The values in the table are computed ones: the work function and density of states near the Fermi level of 8 films that contain silicon, from WC runs in SIESTA 5.4.2. The crystal structures were relaxed beforehand with PBE, a different method from the one used for these values.

```
crystal         crystal structure    film  work function (eV)  DOS within 0.2 eV of the Fermi level (states/eV per atom)
TiVCo2Si2(010)             P2_1/m   3.6 Å               4.461                                                       0.91
HfTiSi2(010)               P2_1/m   3.7 Å               3.971                                                       0.74
Ni2SiGe(010)               P2_1/m   3.4 Å               4.518                                                       0.65
WSiGe(100)                   I4mm   9.9 Å               4.720                                                       0.58
W2MoSi6(001)                 C2/m   4.5 Å               4.703                                                       0.56
ZrTiSi2(100)               Pmn2_1   5.6 Å               3.691                                                       0.54
VW2Si6(001)                  Fmmm  20.4 Å               4.312                                                       0.45
Si2GeC(11-20)                 R3m   6.9 Å               4.429                                                       0.29
```

The density of states near the Fermi level spans the range from 0.29 states/eV per atom for Si2GeC(11-20) to 0.91 states/eV per atom for TiVCo2Si2(010). For this set of crystals there is no obvious connection between the density of states near the Fermi level and the work function. The 3 crystals that contain titanium have a mean density of states near the Fermi level of 0.73 states/eV per atom, the others one of 0.51 states/eV per atom.